Table of outward shift of the neighbours, defect formation energy and maximum shift of a host atom for 14 point defects in crystals that contain silicon. The calculations were done in MACE with MACE-MPA-0.

| crystal | crystal structure | defect | mean outward shift of neighbours (Å) | defect formation energy (eV) | max. shift of a host atom (Å) |
|---|---|---|---|---|---|
| SiGeSn2O8 | C2/m | Si-on-Sn antisite, cell of 36 atoms | -0.2 | -2.387 | 0.2 |
| ZrSiC2 | R3m | Zr-on-Si antisite, cell of 28 atoms | 0.2 | -1.056 | 0.3 |
| Si2Ge3Sn | P3m1 | Si-on-Ge antisite (next to 1 Si and 3 Sn), cell of 24 atoms | 0.0 | 0.048 | 0.1 |
| Si3Ge4Sn | R3m | Sn vacancy, cell of 31 atoms | -0.4 | 1.137 | 0.6 |
| Ba4Mg2In2Si3Ge | Fmm2 | In vacancy, cell of 23 atoms | 0.1 | 1.351 | 0.3 |
| Si2GeSn | P-6m2 | Sn vacancy, cell of 31 atoms | -0.4 | 1.376 | 0.5 |
| Si2Ge | Cm | Ge vacancy (next to 2 Ge and 2 Si), cell of 23 atoms | -0.2 | 2.383 | 0.4 |
| Co3NiSi8 | I4/mmm | Si-on-Co antisite (site 2 of 2), cell of 24 atoms | 0.1 | 3.192 | 0.1 |
| NbSi2 | P6_222 | Nb vacancy, cell of 26 atoms | -0.1 | 3.554 | 0.1 |
| SiC | I-4m2 | Si-on-C antisite, −1.2% biaxial strain in the (001) plane, cell of 32 atoms | 0.3 | 3.891 | 0.3 |
| LuMnCoSi2 | I-4m2 | Co-on-Lu antisite, cell of 25 atoms | 0.0 | 3.899 | 0.0 |
| TiSiC2 | P3m1 | C-on-Si antisite, cell of 36 atoms | -0.3 | 4.299 | 0.4 |
| SiGeO4 | Cmmm | O vacancy (next to 2 Ge and 1 Si), −1.5% biaxial strain in the (001) plane, cell of 23 atoms | -0.1 | 5.469 | 0.2 |
| Si5GeN8 | Cc | Si vacancy (site 3 of 5), cell of 27 atoms | 0.3 | 10.521 | 0.8 |

Of all crystals in the table, the Si vacancy in Si5GeN8 has the highest defect formation energy (10.521 eV) and the Si-on-Sn antisite in SiGeSn2O8 the lowest defect formation energy (-2.387 eV). There is no obvious pattern linking outward shift of the neighbours to defect formation energy among these crystals.

The defect formation energy of the Si-on-C antisite in SiC (3.891 eV) is almost that of the Co-on-Lu antisite in LuMnCoSi2 (3.899 eV), while the outward shift of the neighbours is 0.3 Å for the Si-on-C antisite in SiC and 0.0 Å for the Co-on-Lu antisite in LuMnCoSi2. Mean defect formation energy: 0.043 eV for the 4 crystals that contain tin, 3.750 eV for all others.